**Crystals that contain nitrogen: net spin moment per atom and density of states near the Fermi level**

The table lists the net spin moment per atom and density of states near the Fermi level of 11 crystals that contain nitrogen. All values were calculated with SCAN in VASP. Structural relaxation was done separately, using PBEsol.

```
crystal,structure,net moment per atom (μB),DOS within 0.2 eV of the Fermi level (states/eV per atom)
HfCr2CN2,I4/mmm,1.0,0.14
Lu2MoN2O2,P-6m2,0.1,0.18
TiTaN2O,Fmmm,0.2,0.23
ZrHfCrN3,P3m1,0.4,0.27
Zr3CrN4,Pm-3m,0.4,0.31
HfTiCrN3,P3m1,0.3,0.31
SrCoNO2,P4/mmm,0.1,0.35
ZrTi2CrN4,P2/m,0.0,0.45
NbCrMo2N4,P2/m,0.0,0.52
Fe2N,P-3m1,1.6,0.69
Fe2N,P-31m,1.3,0.77
```

The density of states near the Fermi level of Fe2N (P-31m) is the highest in this set, at 0.77 states/eV per atom. At the other end, HfCr2CN2 has a density of states near the Fermi level of 0.14 states/eV per atom. Knowing the net spin moment per atom of a crystal in this table does not help predict its density of states near the Fermi level. The mean density of states near the Fermi level is 0.24 states/eV per atom for the 3 crystals that contain hafnium. It is 0.44 states/eV per atom for all other crystals listed.